Each row of the table is one of 12 films that contain hafnium, and the columns give the surface energy and mean nearest-neighbour distance. These values were obtained by calculation with PET-OMat-S in UPET.

| crystal | crystal structure | film | surface energy (J/m²) | mean nearest-neighbour distance (Å) |
|---|---|---|---|---|
| HfIn(010) | Pnma | 8.2 Å | 1.215 | 2.9447 |
| Hf4ZnAu(100) | C2/m | 11.4 Å | 2.160 | 2.8855 |
| HfCo(110) | CsCl type | 11.1 Å | 1.521 | 2.6481 |
| Zr2HfN3(001) | Immm | 19.3 Å | 2.141 | 2.2319 |
| MgHf(11-20) | WC type | 9.1 Å | 1.186 | 2.9407 |
| HfTiCN(110) | P4/mmm | 4.4 Å | 1.450 | 2.1031 |
| ZrHf2C3(10-10) | P-3m1 | 8.6 Å | 3.558 | 2.1889 |
| ZrHfO4(010) | Cmmm | 6.9 Å | 0.716 | 2.0053 |
| HfTi3CN3(11-20) | R3m | 4.6 Å | 2.930 | 2.0488 |
| HfAl(110) | Cmcm | 6.2 Å | 1.933 | 2.7280 |
| HfAlNi(10-10) | P-62m | 5.9 Å | 2.077 | 2.5119 |
| Hf2Cu(100) | I4/mmm | 6.3 Å | 1.934 | 2.7358 |

Start by finding the ends of the range. ZrHf2C3(10-10) has the highest surface energy in the table, 3.558 J/m², and ZrHfO4(010) has the lowest surface energy, 0.716 J/m². For mean nearest-neighbour distance and surface energy, this table shows no clear relation. If we take only the crystals that contain carbon, there are 3 of them, and their mean surface energy is 2.646 J/m². The remaining ones come to 1.654 J/m².